Table of crystals that contain lead with maximum zone-centre phonon frequency without LO shift, bulk modulus and mean nearest-neighbour distance

The numbers below are calculated, not measured: maximum zone-centre phonon frequency without LO shift, bulk modulus and mean nearest-neighbour distance for 21 crystals that contain lead, obtained with PBEsol in GPAW.

| crystal | max. phonon at Γ, no LO shift (cm⁻¹) | bulk modulus (GPa) | mean nearest-neighbour distance (Å) |
|---|---|---|---|
| Cs2SnPbI6 (P4/mmm) | 121 | 18 | 3.333 |
| TlPbBr3 (cubic perovskite) | 109 | 23 | 3.150 |
| GeSnPb2 (P-4m2) | 174 | 39 | 2.791 |
| SnPbTe2 (R-3m) | 109 | 46 | 3.160 |
| MgPb3 (Cu3Au type) | 122 | 47 | 3.399 |
| Pb2TeSe (P4/mmm) | 87 | 50 | 3.138 |
| SnPb2Te2S (P-3m1) | 179 | 50 | 3.051 |
| Pb2TeS (P4/mmm) | 94 | 50 | 3.090 |
| Ge3Pb (P-4m2) | 241 | 52 | 2.557 |
| Pb2SeS (Pmn2_1) | 179 | 53 | 2.947 |
| Pb4SeS3 (Pm-3m) | 111 | 57 | 2.976 |
| Pb6SeS5 (P-3m1) | 230 | 58 | 2.956 |
| Ga2CdPbAs4 (I-42m) | 240 | 59 | 2.531 |
| SrPbO2 (P4/mmm) | 245 | 98 | 2.564 |
| CaPbO2 (P-6m2) | 460 | 102 | 2.450 |
| Au2Pb (cubic Laves) | 191 | 106 | 2.982 |
| MoPb2 (P6_222) | 156 | 107 | 2.948 |
| SnPbC2 (P-4m2) | 592 | 117 | 2.206 |
| OsPb (P2_13) | 178 | 160 | 2.743 |
| PbZrO3 (cubic perovskite) | 544 | 170 | 2.238 |
| MgAl4PbO8 (F-43m) | 795 | 171 | 1.976 |

The bulk modulus ranges from 18 GPa for Cs2SnPbI6 up to 171 GPa for MgAl4PbO8. On the whole, mean nearest-neighbour distance and bulk modulus move in opposite directions here. Where the mean nearest-neighbour distance is larger, the bulk modulus is usually lower. Au2Pb and Ge3Pb go against the trend. The mean nearest-neighbour distance is larger for Au2Pb (2.982 Å versus 2.557 Å), but the bulk modulus of Au2Pb (106 GPa) is higher than that of Ge3Pb (52 GPa). Another exception: Pb2TeSe has a larger mean nearest-neighbour distance than GeSnPb2 (3.138 Å against 2.791 Å), but its bulk modulus is higher, 50 GPa compared with 39 GPa. The 4 crystals that contain oxygen have a mean bulk modulus of 135 GPa, and the rest have a mean of 64 GPa. With a mean nearest-neighbour distance of 2.791 Å for GeSnPb2 and 2.743 Å for OsPb, the two are close in that respect, yet the bulk modulus is quite different (39 GPa versus 160 GPa).